### Crystals of space group Pnma: calculated formation energy and volume per atom

The following values of formation energy and volume per atom were obtained from PBE+U calculations in VASP for 10 crystals of space group Pnma. Unlike the other columns, the mean atomic mass is not calculated but taken from the formula.

| crystal | formation energy (eV/atom) | mean atomic mass (u) | volume per atom (Å³) |
|---|---|---|---|
| DyFeO3 | -2.90 | 53.3 | 11.5 |
| MgCoSiO4 | -2.67 | 25.0 | 10.7 |
| NaMnSiO4 | -2.56 | 24.3 | 11.5 |
| NdNiO3 | -2.44 | 50.2 | 11.6 |
| CaFe2O4 | -2.21 | 30.8 | 10.9 |
| NaMn2O4 | -1.99 | 28.1 | 10.6 |
| MnFeAgO4 | -1.30 | 40.4 | 11.8 |
| NdEuMgP3 | -1.05 | 68.9 | 23.6 |
| Nd2EuFeGe2 | -0.50 | 106.9 | 25.9 |
| EuHoReB2 | 0.09 | 104.9 | 19.5 |

Among these crystals, the formation energy of EuHoReB2 is the highest, at 0.09 eV/atom. That of DyFeO3 is the lowest, at -2.90 eV/atom. On the whole, a larger volume per atom goes together with a higher formation energy in this table.

The tendency does not hold for every pair. For DyFeO3, the volume per atom is larger than for NaMn2O4 (11.5 Å³ and 10.6 Å³), but the formation energy is lower (-2.90 eV/atom and -1.99 eV/atom). For the 7 crystals that contain oxygen, the formation energy averages -2.30 eV/atom. The other crystals average -0.49 eV/atom.